# Density and volume per atom across a set of crystals of two elements

For 10 crystals of two elements, the table gives density and volume per atom as calculated with PBE in VASP. The mean atomic mass needs no calculation of the crystal, since the formula fixes it.

```json
[
  {"crystal": "Hf2Sb3 (Pm-3m)", "density (g/cm³)": 7.5, "mean atomic mass (u)": 144, "volume per atom (Å³)": 31.8},
  {"crystal": "InSb3 (P6_3/mmc)", "density (g/cm³)": 7.0, "mean atomic mass (u)": 120, "volume per atom (Å³)": 28.5},
  {"crystal": "B2Bi (P4/mbm)", "density (g/cm³)": 7.2, "mean atomic mass (u)": 77, "volume per atom (Å³)": 17.8},
  {"crystal": "Sr2V (P-3m1)", "density (g/cm³)": 3.2, "mean atomic mass (u)": 75, "volume per atom (Å³)": 39.4},
  {"crystal": "Zn2Br3 (P4/mbm)", "density (g/cm³)": 4.0, "mean atomic mass (u)": 74, "volume per atom (Å³)": 31.0},
  {"crystal": "Zn4H (P-43m)", "density (g/cm³)": 6.6, "mean atomic mass (u)": 53, "volume per atom (Å³)": 13.2},
  {"crystal": "ZrO2 (P4_2/nmc)", "density (g/cm³)": 5.9, "mean atomic mass (u)": 41, "volume per atom (Å³)": 11.5},
  {"crystal": "Al3As (P4/mmm)", "density (g/cm³)": 3.2, "mean atomic mass (u)": 39, "volume per atom (Å³)": 20.2},
  {"crystal": "Ti2C (Fd-3m)", "density (g/cm³)": 4.4, "mean atomic mass (u)": 36, "volume per atom (Å³)": 13.4},
  {"crystal": "MoH6 (P-3m1)", "density (g/cm³)": 2.3, "mean atomic mass (u)": 15, "volume per atom (Å³)": 10.3}
]
```

- With 7.5 g/cm³, Hf2Sb3 has the highest density in the table, while MoH6 has the lowest, 2.3 g/cm³.
- The density and the mean atomic mass tend to rise together: a crystal whose density is higher usually has a higher mean atomic mass.
- ZrO2 runs against this: its density is higher than that of Sr2V (5.9 g/cm³ against 3.2 g/cm³), yet its mean atomic mass, 41 u, is lower than the 75 u of Sr2V.
- Comparing volumes per atom, 39.4 Å³ for Sr2V and 11.5 Å³ for ZrO2, shows why Sr2V is the less dense crystal despite its heavier atoms. Density is mean atomic mass divided by volume per atom, and here the volume difference wins.